### Formation energy and volume per atom across crystals that contain tungsten

The table below has 14 crystals that contain tungsten in it. The columns are formation energy and volume per atom. None of it is measured. It all comes from PBE+D3(BJ) runs in VASP.

<table>
<tr><th>crystal</th><th>structure</th><th>formation energy (eV/atom)</th><th>volume per atom (Å³)</th></tr>
<tr><td>WAsBr</td><td>P3m1</td><td>0.06</td><td>19.437</td></tr>
<tr><td>WS3</td><td>P6/mmm</td><td>−0.09</td><td>27.399</td></tr>
<tr><td>WSnSe4</td><td>P-6m2</td><td>−0.22</td><td>22.328</td></tr>
<tr><td>WMoSn2S8</td><td>Pmm2</td><td>−0.43</td><td>19.546</td></tr>
<tr><td>WMoTe2S2</td><td>Cm</td><td>−0.52</td><td>20.476</td></tr>
<tr><td>TiWMo2Se8</td><td>Pm</td><td>−0.62</td><td>20.351</td></tr>
<tr><td>NbW2MoSe8</td><td>Imm2</td><td>−0.65</td><td>20.047</td></tr>
<tr><td>W2Mo2Se5S3</td><td>P3m1</td><td>−0.74</td><td>18.822</td></tr>
<tr><td>WSeS</td><td>P3m1</td><td>−0.74</td><td>18.589</td></tr>
<tr><td>Ta2NbWSe8</td><td>P3m1</td><td>−0.74</td><td>21.012</td></tr>
<tr><td>ReWMo2S8</td><td>Pmm2</td><td>−0.84</td><td>17.211</td></tr>
<tr><td>Nb2W2SeS7</td><td>P3m1</td><td>−0.99</td><td>18.296</td></tr>
<tr><td>NbWS4</td><td>Cm</td><td>−1.06</td><td>17.765</td></tr>
<tr><td>TiWO4</td><td>P-6m2</td><td>−2.19</td><td>11.419</td></tr>
</table>

Now compare the volume per atom with the formation energy. A larger volume per atom mostly comes with a higher formation energy. But look at Ta2NbWSe8 and WAsBr. Ta2NbWSe8 has the larger volume per atom, 21.012 Å³ against 19.437 Å³. Yet its formation energy is lower: −0.74 eV/atom against 0.06 eV/atom.